Young's modulus, elastic constant C44 and elastic constant C12 of elemental crystals

rSCAN calculations in VASP 6.6.1 give the Young's modulus, elastic constant C44 and elastic constant C12 of the 12 elemental crystals listed here.

| crystal | Young's modulus (GPa) | C44 (GPa) | C12 (GPa) |
|---|---|---|---|
| C (diamond) | 1183.5 | 593.6 | 123 |
| Ir (fcc) | 583.5 | 273.3 | 251 |
| Ru (fcc) | 484.4 | 253.9 | 248 |
| Rh (fcc) | 410.1 | 197.5 | 201 |
| Ta (bcc) | 171.8 | 72.7 | 168 |
| Si (diamond) | 168.9 | 82.9 | 61 |
| Ge (diamond) | 131.5 | 66.8 | 45 |
| Pd (fcc) | 118.5 | 65.6 | 174 |
| Ag (fcc) | 84.4 | 47.1 | 95 |
| Sn (diamond) | 62.6 | 31.3 | 31 |
| Au (fcc) | 60.3 | 30.1 | 148 |
| Li (fcc) | 14.2 | 10.7 | 11 |

The elastic constant C12 ranges from 11 GPa for Li to 251 GPa for Ir. The Young's modulus mostly rises with the elastic constant C12: a higher elastic constant C12 tends to mean a higher Young's modulus.

Au and Ge run against this: Au has the higher elastic constant C12 (148 GPa against 45 GPa), yet its Young's modulus is lower (60.3 GPa against 131.5 GPa). The 4 crystals that have the diamond structure have a mean elastic constant C12 of 65 GPa, the others one of 162 GPa.